### Effective hole mass, density and minimum direct gap for a set of crystals that contain zirconium

For 7 crystals that contain zirconium we calculated the effective hole mass, density and minimum direct gap with PBE, using the unnamed code, and collected the results in the table below.

| crystal | hole mass (mₑ) | density (g/cm³) | minimum direct gap (eV) |
|---|---|---|---|
| ZrHf2SnO8 (R3m) | 0.96 | 8.62 | 2.986 |
| ZrHfSiGeO8 (Cm) | 4.60 | 5.71 | 3.812 |
| ZrTiO4 (P4/mmm) | 0.61 | 5.45 | 1.442 |
| Zr3GeO8 (P2/m) | 1.90 | 5.35 | 2.265 |
| ZrS2 (Pca2_1) | 0.42 | 4.24 | 1.202 |
| Mg2ZrSnS6 (R3) | 1.14 | 3.46 | 1.035 |
| Mg2ZrTiS6 (R3) | 0.64 | 3.10 | 1.387 |

As a rule, the minimum direct gap is larger where the density is higher. This is a tendency, not a strict law. ZrHf2SnO8 and ZrHfSiGeO8 go against this tendency. ZrHf2SnO8 has the higher density of the two (8.62 g/cm³ against 5.71 g/cm³), yet its minimum direct gap (2.986 eV) is smaller than that of ZrHfSiGeO8 (3.812 eV). ZrHf2SnO8 has the highest density in the table, at 8.62 g/cm³. The lowest density belongs to Mg2ZrTiS6, at 3.10 g/cm³. If you separate the 3 crystals that contain sulfur from the others, their mean density is 3.60 g/cm³, against 6.28 g/cm³ for the remainder. Volumes calculated with PBE tend to be a little larger than measured, which makes the densities slightly too low. Keep in mind that these calculations say nothing about whether each crystal can be made. Some have never been made and exist only on paper.